# Lattice parameter a and density of crystals of space group I4_1/a that contain oxygen

This table holds lattice parameter a and density for 13 crystals of space group I4_1/a that contain oxygen. The values come from PBEsol calculations in ABINIT.

```
crystal  a (Å)  density (g/cm³)
VAlO4     4.51              4.0
CaMoO4    5.20              4.3
SrMoO4    5.38              4.8
YVO4      5.00              4.9
BaMoO4    5.59              5.0
YAsO4     4.98              5.5
YNbO4     5.17              5.6
VInO4     4.90              5.8
SrWO4     5.40              6.5
MoPbO4    5.43              6.9
LuVO4     4.95              7.2
YTaO4     5.17              7.7
WPbO4     5.46              8.5
```

The density does not follow the lattice parameter a in any clear way here. The lattice parameter a averages 4.84 Å over the 4 crystals that contain vanadium and 5.31 Å over all others.